Table of maximum atomic spin moment and gap between filled and empty levels for point defects in crystals that contain oxygen

The table covers 15 point defects in crystals that contain oxygen. Their maximum atomic spin moment and gap between filled and empty levels were not measured but calculated, using r2SCAN as implemented in the unnamed code. The structures used here had first been relaxed with PBE.

```
crystal      crystal structure                                      defect  max. spin moment of an atom (μB)  gap between filled and empty levels (eV)
CoCO3                     R-3c                 O vacancy, cell of 39 atoms                              2.59                                     1.367
YNiO3                     Pnma                 Y vacancy, cell of 39 atoms                              0.79                                     0.000
ZrHfSi2O8                  I-4  Si vacancy (site 2 of 2), cell of 59 atoms                              0.72                                     1.219
Ba4Ti2PtO10               Cmce                   V-doped, cell of 34 atoms                              0.69                                     0.883
Mg3Zn2O5                  R-3m                  Cu-doped, cell of 40 atoms                              0.64                                     0.000
SnSiO4                  C222_1                   N-doped, cell of 24 atoms                              0.59                                     1.902
HfO2                    P2_1/c                  La-doped, cell of 24 atoms                              0.50                                     0.060
Ba3HfTi2O9                Pmm2  Ba vacancy (site 2 of 2), cell of 29 atoms                              0.41                                     0.000
Zn5Cd2O7                   R3m                                     4.76% N                              0.34                                     0.000
Mg2TiO4                 spinel                Mg vacancy, cell of 27 atoms                              0.33                                     0.000
SiO2                        P1                  As-doped, cell of 24 atoms                              0.32                                     1.895
ZrTi3O8                   C222   O vacancy (site 2 of 3), cell of 35 atoms                              0.22                                     0.000
LuScSi2O7                   C2                  Ca-doped, cell of 44 atoms                              0.13                                     0.000
Ti4Bi2O11                 C2/m                  Sn-doped, cell of 34 atoms                              0.12                                     0.852
La2Lu2Y2O9                P3m1           Cu interstitial, cell of 46 atoms                              0.05                                     0.330
```

No clear connection between the gap between filled and empty levels and the maximum atomic spin moment appeared in these data. The largest maximum atomic spin moment in the table belonged to the O vacancy in CoCO3 (2.59 μB), the smallest to the Cu interstitial in La2Lu2Y2O9 (0.05 μB).